## Crystals of space group R3: minimum direct gaps

We ran HSE06@PBE calculations in GPAW for 6 crystals of space group R3. The table shows the resulting minimum direct gaps. Before these calculations, all structures had been relaxed with r2SCAN+D3(BJ). The mean atomic mass follows directly from each formula.

| crystal | minimum direct gap (eV) | mean atomic mass (u) |
|---|---|---|
| YSbI6 | 3.4 | 121.51 |
| CdGeBr6 | 2.5 | 83.06 |
| Hf3SeS5 | 2.4 | 86.08 |
| Hf3Se5S | 2.1 | 106.93 |
| Sn3Se4S2 | 1.7 | 81.79 |
| SnPbI6 | 1.4 | 135.91 |

We see no clear pattern between mean atomic mass and minimum direct gap in this set. The largest minimum direct gap in the table belongs to YSbI6, at 3.4 eV. The smallest belongs to SnPbI6, at 1.4 eV.